**Computed lattice parameter a and band gap for crystals of space group P-31m that contain oxygen**

The table below lists the lattice parameter a and band gap of 12 crystals of space group P-31m that contain oxygen, as calculated with PBEsol in Quantum ESPRESSO 7.5.

| crystal | a (Å) | band gap (eV) |
|---|---|---|
| CaTa2O6 | 5.264 | 4.206 |
| CaAs2O6 | 4.888 | 3.405 |
| SrAs2O6 | 4.921 | 3.373 |
| SrCaSb4O12 | 5.295 | 2.853 |
| PbSb2O6 | 5.343 | 1.901 |
| ScGaCu2O4 | 5.346 | 1.587 |
| CdSb2O6 | 5.285 | 1.515 |
| AlGaCu2O4 | 5.038 | 1.458 |
| PdAs2O6 | 4.904 | 0.000 |
| CrAs2O6 | 4.897 | 0.000 |
| CrP2O6 | 4.505 | 0.000 |
| LiGaPb2O6 | 5.378 | 0.000 |

The lattice parameter a ranges from 4.505 Å for CrP2O6 to 5.378 Å for LiGaPb2O6. Within this set of crystals, the band gap shows no evident dependence on the lattice parameter a. SrAs2O6 and CrAs2O6 have almost equal lattice parameters a, 4.921 Å and 4.897 Å. Their band gaps, however, are clearly different: 3.373 eV and 0.000 eV.

It should be kept in mind that these calculations do not show whether every crystal listed can be made. Some are known only on paper.